# Calculated Drude plasma energy, product of resistivity and mean free path and volume per atom of crystals that contain tantalum

This table lists the Drude plasma energy, product of resistivity and mean free path and volume per atom of 9 crystals that contain tantalum, calculated with PBEsol in VASP. Whether every one of these crystals can be made is not something these calculations show. A few exist only on paper.

| crystal | structure | Drude plasma energy (eV) | resistivity × mean free path (×10⁻¹⁶ Ω m²) | volume per atom (Å³) |
|---|---|---|---|---|
| TiTaNb2 | P4mm | 7.0 | 4.78 | 17.207 |
| TaRhW2 | P4/mmm | 6.4 | 6.47 | 15.745 |
| Ta3Ag | Cu3Au type | 5.9 | 6.62 | 17.341 |
| TaAl3Cu2 | P4mm | 5.6 | 9.98 | 14.463 |
| TaWSi | P3m1 | 5.0 | 10.81 | 16.267 |
| TaWMoP3 | R3 | 5.0 | 10.98 | 14.624 |
| TaNiSi | half-Heusler | 4.7 | 9.18 | 14.719 |
| Ta2NbSiC2 | I4mm | 2.8 | 25.60 | 13.805 |
| TaCoNiSi2 | I-4m2 | 2.0 | 29.15 | 12.488 |

The largest volume per atom in the table belongs to Ta3Ag, at 17.341 Å³, and the smallest volume per atom belongs to TaCoNiSi2, at 12.488 Å³. Crystals with a larger product of resistivity and mean free path tend to have a smaller volume per atom. TaWSi doesn't follow this tendency: its product of resistivity and mean free path is larger than that of TaNiSi (10.81 ×10⁻¹⁶ Ω m² against 9.18 ×10⁻¹⁶ Ω m²), yet its volume per atom is larger (16.267 Å³ against 14.719 Å³). The 4 crystals that contain silicon have a mean volume per atom of 14.320 Å³, the others one of 15.876 Å³.